The following table holds maximum shift of a host atom, defect formation energy and outward shift of the neighbours of 9 point defects in crystals that contain germanium, as computed with SevenNet-l3i5 in SevenNet 0.13.0.

| crystal | crystal structure | defect | max. shift of a host atom (Å) | defect formation energy (eV) | mean outward shift of neighbours (Å) |
|---|---|---|---|---|---|
| Si9Ge | R3m | Si vacancy (site 1 of 9), cell of 29 atoms | 0.368 | 2.46 | -0.245 |
| Si2GeSn | P-4m2 | Si-on-Sn antisite, cell of 32 atoms | 0.195 | -0.35 | -0.195 |
| GeSnO4 | Cmmm | Sn-on-Ge antisite, cell of 24 atoms | 0.129 | -0.07 | 0.108 |
| Zn2SiGeN4 | Pc | Si-on-Ge antisite, cell of 32 atoms | 0.108 | -2.26 | -0.099 |
| Si4GeSn | Imm2 | Sn-on-Ge antisite, cell of 30 atoms | 0.147 | 0.51 | 0.140 |
| Mg8SiGe3 | Pm-3m | Mg vacancy, cell of 23 atoms | 0.157 | 0.87 | 0.020 |
| SiGe | Pmc2_1 | Si vacancy (next to 3 Ge and 1 Si), cell of 23 atoms | 0.338 | 1.98 | -0.283 |
| HfTi2GeO8 | P2/m | Ge-on-Ti antisite, cell of 24 atoms | 0.066 | 4.45 | -0.042 |
| SiGe2 | Imm2 | Ge vacancy (next to 1 Ge and 3 Si), cell of 29 atoms | 0.394 | 2.27 | -0.343 |

The table shows the maximum shift of a host atom mostly running against the outward shift of the neighbours: larger outward shift of the neighbours, smaller maximum shift of a host atom. Not every pair follows the pattern. For the Sn-on-Ge antisite in Si4GeSn and the Ge-on-Ti antisite in HfTi2GeO8, the outward shifts of the neighbours are 0.140 Å and -0.042 Å, so the Sn-on-Ge antisite in Si4GeSn has the larger outward shift of the neighbours, yet the maximum shifts of a host atom are 0.147 Å and 0.066 Å, and the maximum shift of a host atom of the Sn-on-Ge antisite in Si4GeSn is the larger one. The Ge vacancy in SiGe2 has the largest maximum shift of a host atom in the table, at 0.394 Å, and the Ge-on-Ti antisite in HfTi2GeO8 the smallest, at 0.066 Å.

The defects are neutral, and their energies refer to atoms exchanged with the pure elements.